# Bulk modulus and shear modulus of crystals of space group Cmme: calculated values

Below are the bulk modulus and shear modulus of 11 crystals of space group Cmme, all calculated with PET-OMat-S using UPET.

```
crystal    bulk modulus (GPa)  shear modulus (GPa)
WMoSi4                  208.7                159.2
ScGeBiTe4                43.6                 22.7
HfCoIrSi2               195.4                 91.0
HfCoNiSi2               178.8                 80.4
VMoSi4                  186.7                139.5
TaNbGa6                 124.4                 77.3
ScGeSbS4                 62.1                 33.9
LiSbSe2                  46.6                 25.2
Sc2GeTe4                 46.3                 28.4
Al2CoCu                 142.8                 75.2
HfCoPtSi2               183.3                 79.1
```

In this set, WMoSi4 has the highest shear modulus and ScGeBiTe4 the lowest shear modulus, with values of 159.2 GPa and 22.7 GPa. Crystals with a higher bulk modulus mostly have a higher shear modulus as well. The tendency does not hold for HfCoIrSi2 and VMoSi4. With 195.4 GPa against 186.7 GPa, HfCoIrSi2 has the higher bulk modulus, but its shear modulus, 91.0 GPa, is lower than that of VMoSi4, 139.5 GPa. For the crystals that contain silicon, 5 in all, the mean shear modulus comes to 109.8 GPa, against 43.8 GPa for the remaining ones. VMoSi4 and HfCoPtSi2 have nearly the same bulk modulus (186.7 GPa and 183.3 GPa) but clearly different values of the shear modulus (139.5 GPa and 79.1 GPa).

Whether each of these crystals can actually be made is not something these calculations show, and some exist only on paper.